For 7 point defects in crystals that contain phosphorus I have computed the distance to the site's neighbours and change in volume per atom with optB88-vdW, using CP2K 2026.2. The results are collected in the table below.

```json
[
  {"crystal": "Al3Ga3PN5", "crystal structure": "P3m1", "defect": "Pb-doped, cell of 36 atoms", "mean distance to neighbours (Å)": 2.4847, "change in volume (%)": 4.134},
  {"crystal": "KNi2Sb2P2", "crystal structure": "Immm", "defect": "12.5% Al", "mean distance to neighbours (Å)": 2.3926, "change in volume (%)": 1.960},
  {"crystal": "In3CuP2Te2", "crystal structure": "P-4m2", "defect": "Si-doped, cell of 32 atoms", "mean distance to neighbours (Å)": 2.5868, "change in volume (%)": 0.354},
  {"crystal": "SrSnP", "crystal structure": "P4/nmm", "defect": "25% Sb", "mean distance to neighbours (Å)": 2.5113, "change in volume (%)": 0.045},
  {"crystal": "SrCuP", "crystal structure": "P6_3/mmc", "defect": "25% Ni", "mean distance to neighbours (Å)": 2.3614, "change in volume (%)": -1.258},
  {"crystal": "GaIn5As4P2", "crystal structure": "Cm", "defect": "Zn-doped, cell of 24 atoms", "mean distance to neighbours (Å)": 2.4677, "change in volume (%)": -2.209},
  {"crystal": "Ga3In3Sb5P", "crystal structure": "Pm", "defect": "10% Si", "mean distance to neighbours (Å)": 2.5936, "change in volume (%)": -2.311}
]
```

Between change in volume per atom and distance to the site's neighbours the table shows no evident connection. Of the crystals in the table, Ga3In3Sb5P with 10% Si has the largest distance to the site's neighbours, 2.5936 Å, and SrCuP with 25% Ni the smallest, 2.3614 Å. The 3 crystals that contain indium have a mean distance to the site's neighbours of 2.5494 Å, the others one of 2.4375 Å.